Crystals that contain oxygen: band gaps

For 7 crystals that contain oxygen, the band gaps were calculated with revTPSS. The calculations were run in VASP, and the results are collected in the table. The crystal structures had been relaxed with PBE before these calculations. The mean atomic mass column is obtained from the formula alone, not from the calculations.

```
crystal	structure	band gap (eV)	mean atomic mass (u)
LaAgO2	R-3m	2.90	69.7
FeNi3O4	Pm-3m	0.00	37.0
Cs3NbO8	I-42m	2.93	51.6
ZrCdB2O6	R-3	3.84	32.1
Li2Mg2Pb2O5	P-3m1	0.23	50.6
Li2IrOsO6	R-3	0.00	49.2
Sr2ZrRuO6	Pmna	0.00	46.4
```

Cs3NbO8 and Li2Mg2Pb2O5 are almost alike in mean atomic mass (51.6 u, 50.6 u) but clearly apart in band gap (2.93 eV, 0.23 eV). When the mean atomic mass and the band gap are compared across the table, no consistent relation is found.